# A computational survey of density of states near the Fermi level, work function and surface energy in films that contain hafnium

The following table summarizes calculated density of states near the Fermi level, work function and surface energy for 13 films that contain hafnium. The calculations employed PBEsol as implemented in Quantum ESPRESSO.

```
crystal        crystal structure    film  DOS within 0.2 eV of the Fermi level (states/eV per atom)  work function (eV)  surface energy (J/m²)
ZrHf(10-10)                 R-3m   4.5 Å                                                        1.7                 3.9                   1.81
Hf2Cu(100)                I4/mmm   4.7 Å                                                        1.5                 3.7                   2.24
Hf4ZnAu(100)                C2/m  11.4 Å                                                        1.4                 4.1                   2.75
HfTiAg(100)                 I4mm   6.1 Å                                                        1.3                 3.7                   1.95
HfTiC(11-20)                 R3m   6.3 Å                                                        1.0                 3.2                   3.01
HfTaSi(010)                 Ima2   9.5 Å                                                        0.9                 3.5                   3.19
HfPtSi2(010)              Pmc2_1  13.6 Å                                                        0.6                 3.5                   2.66
HfTaO4(101)               P4/mmm  11.5 Å                                                        0.6                 3.2                   1.02
ZrHfN2(101)             I4_1/amd   8.1 Å                                                        0.5                 2.7                   2.40
Hf3S4(001)                  C2/m  16.9 Å                                                        0.5                 3.6                   0.55
Zr3Hf2N5(010)               Immm   9.1 Å                                                        0.4                 2.2                   1.71
Hf2CN(11-20)                R-3m   8.0 Å                                                        0.3                 3.3                   3.48
ZrHf2CN2(110)               I4mm   9.1 Å                                                        0.2                 2.6                   1.72
```

The density of states near the Fermi level generally follows the work function, being higher in crystals whose work function is larger. One departure from the trend concerns Hf3S4(001) and HfTiC(11-20): the work function of Hf3S4(001) is larger (3.6 eV versus 3.2 eV), yet its density of states near the Fermi level (0.5 states/eV per atom) is lower than that of HfTiC(11-20) (1.0 states/eV per atom). Similarly, Hf2CN(11-20) and ZrHfN2(101) depart from the trend: although the work function of Hf2CN(11-20) is larger (3.3 eV compared with 2.7 eV), its density of states near the Fermi level is lower (0.3 states/eV per atom versus 0.5 states/eV per atom). Among the crystals considered, ZrHf(10-10) has the highest density of states near the Fermi level (1.7 states/eV per atom), while ZrHf2CN2(110) has the lowest (0.2 states/eV per atom). For the 4 entries that contain nitrogen, the mean density of states near the Fermi level amounts to 0.3 states/eV per atom, as against 1.1 states/eV per atom for the rest.